**The electron affinity and ionisation energy of films with (110) faces**

This table gives the electron affinity and ionisation energy for 18 films with (110) faces. The values come from calculations with LAK, done in VASP. The structures used here come from an earlier relaxation with PBEsol.

| crystal | crystal structure | film | electron affinity (eV) | ionisation energy (eV) |
|---|---|---|---|---|
| BAs(110) | zinc blende | 6.8 Å | 4.7 | 5.5 |
| HgSe(110) | – | 9 Å, Se at the surface | 4.6 | 5.5 |
| B3AsP2(110) | – | 10 Å, As at the surface | 4.5 | 5.5 |
| GaSb(110) | zinc blende | 4.3 Å | 3.8 | 4.9 |
| SnS(110) | rock salt | 12.2 Å | 3.5 | 4.4 |
| TiC(110) | zinc blende | 5.0 Å | 3.5 | 3.5 |
| PbSe(110) | – | 9 Å, Pb at the surface | 3.4 | 4.9 |
| YSc4N5(110) | I4/m | 15.3 Å | 3.4 | 4.2 |
| Pb3Te2Se(110) | I4/mmm | 12.7 Å | 3.2 | 4.6 |
| ScInN2(110) | P4/mmm | 11.4 Å | 3.2 | 3.9 |
| Pb3SeS2(110) | I4/mmm | 9.0 Å | 3.2 | 4.5 |
| AlN(110) | rock salt | 15.7 Å | 3.0 | 4.7 |
| PbSnS2(110) | P4/mmm | 5.9 Å | 2.7 | 4.3 |
| CaTe(110) | rock salt | 4.5 Å | 2.5 | 5.0 |
| MgO(110) | rock salt | 10.4 Å | 2.4 | 4.9 |
| NaC(110) | I4_1/acd | 7.1 Å | 1.5 | 5.2 |
| Li3ICl2(110) | I4/mmm | 13.7 Å | 1.1 | 6.5 |
| KH(110) | rock salt | 4.0 Å | 0.7 | 3.8 |

For these crystals, the ionisation energy and the electron affinity appear unrelated.